Computed ionisation energy, surface energy, minimum direct gap and electron affinity of films that contain oxygen

Below you find the ionisation energy, surface energy, minimum direct gap and electron affinity for 9 films that contain oxygen. The numbers are calculated values. We used HSE06 in the unnamed plane-wave code.

| crystal | crystal structure | film | ionisation energy (eV) | surface energy (J/m²) | minimum direct gap (eV) | electron affinity (eV) |
|---|---|---|---|---|---|---|
| SiO2(101) | P4_12_12 | 8.2 Å | 9.70 | 1.157 | 7.120 | 2.58 |
| LaNbO4(101) | I4_1/a | 4.9 Å | 7.71 | 0.766 | 5.777 | 1.93 |
| TiO2(101) | I4_1/amd | 10.5 Å | 8.55 | 0.563 | 4.648 | 4.39 |
| Mg2V2O7(110) | C2/m | 5.0 Å | 8.61 | 0.498 | 4.555 | 4.06 |
| CaSnO3(11-20) | R-3 | 5.5 Å | 6.99 | 1.135 | 3.974 | 3.12 |
| Li2O(001) | Pnma | 14.6 Å | 4.76 | 0.623 | 3.914 | 0.84 |
| SrO2(100) | Cmcm | 5.2 Å | 4.98 | 0.377 | 3.897 | 1.08 |
| Ba3ZnN2O(110) | P4/mmm | 5.7 Å | 2.56 | 0.289 | 1.447 | 1.23 |
| Sr3SiO(001) | Pnma | 10.6 Å | 1.99 | 0.600 | 0.457 | 1.53 |

TiO2(101) has the largest electron affinity in the table, at 4.39 eV. Li2O(001) has the smallest electron affinity, at 0.84 eV. In most cases a larger electron affinity goes with a higher ionisation energy. Compare TiO2(101) with SiO2(101). The electron affinity is 4.39 eV for TiO2(101) and 2.58 eV for SiO2(101). By the tendency, you would expect the opposite of what we find: the ionisation energy of TiO2(101) is lower, 8.55 eV against 9.70 eV. Also look at Sr3SiO(001) and Li2O(001). With 1.53 eV, Sr3SiO(001) has a larger electron affinity than Li2O(001), which has 0.84 eV. The ionisation energy does not follow. It is 1.99 eV for Sr3SiO(001) and 4.76 eV for Li2O(001). So the ionisation energy of Sr3SiO(001) is lower.